Computed values for films that contain scandium: surface energy and work function

The table summarizes r2SCAN results from the unnamed code for the surface energy and work function of 15 films that contain scandium.

```json
[
  {"crystal": "LaScTe(100)", "crystal structure": "P4/nmm", "film": "11.1 Å", "surface energy (J/m²)": 0.9, "work function (eV)": 3.050},
  {"crystal": "La3ScGe3(11-20)", "crystal structure": "P-6m2", "film": "7.0 Å", "surface energy (J/m²)": 1.1, "work function (eV)": 3.488},
  {"crystal": "Sc5NiAg4(110)", "crystal structure": "P4/mmm", "film": "4.6 Å", "surface energy (J/m²)": 1.2, "work function (eV)": 3.416},
  {"crystal": "ScInPdPt(110)", "crystal structure": "F-43m", "film": "9.2 Å", "surface energy (J/m²)": 1.2, "work function (eV)": 4.091},
  {"crystal": "ScPd7As2(100)", "crystal structure": "I4/mmm", "film": "6.0 Å", "surface energy (J/m²)": 1.3, "work function (eV)": 4.370},
  {"crystal": "ScC(001)", "crystal structure": "rock salt", "film": "13.9 Å", "surface energy (J/m²)": 1.4, "work function (eV)": 4.447},
  {"crystal": "ScAuSn(110)", "crystal structure": "half-Heusler", "film": "20.7 Å", "surface energy (J/m²)": 1.5, "work function (eV)": 4.077},
  {"crystal": "Sc2Sb(101)", "crystal structure": "P4/nmm", "film": "7.3 Å", "surface energy (J/m²)": 1.5, "work function (eV)": 2.480},
  {"crystal": "Sc2Nb2AgAu(010)", "crystal structure": "Cm", "film": "9.1 Å", "surface energy (J/m²)": 1.7, "work function (eV)": 3.582},
  {"crystal": "ScRh(110)", "crystal structure": "CsCl type", "film": "9.0 Å", "surface energy (J/m²)": 1.7, "work function (eV)": 4.082},
  {"crystal": "ScNbSi2(010)", "crystal structure": "Pmc2_1", "film": "5.2 Å", "surface energy (J/m²)": 2.0, "work function (eV)": 3.988},
  {"crystal": "YSc2In2N5(100)", "crystal structure": "C2/m", "film": "4.7 Å", "surface energy (J/m²)": 2.4, "work function (eV)": 5.060},
  {"crystal": "Sc3In2N5(100)", "crystal structure": "C2/m", "film": "13.8 Å", "surface energy (J/m²)": 2.6, "work function (eV)": 5.184},
  {"crystal": "ScNbC2(11-20)", "crystal structure": "R-3m", "film": "6.4 Å", "surface energy (J/m²)": 2.9, "work function (eV)": 3.323},
  {"crystal": "Sc4InN5(100)", "crystal structure": "C2/m", "film": "9.2 Å", "surface energy (J/m²)": 3.4, "work function (eV)": 3.474}
]
```

The largest work function in the table belongs to Sc3In2N5(100) (5.184 eV), and the smallest to Sc2Sb(101) (2.480 eV). Knowing the surface energy of a crystal here tells us little about its work function. Splitting the table helps here: the 3 crystals that contain nitrogen average 4.573 eV in work function, the remaining ones 3.700 eV.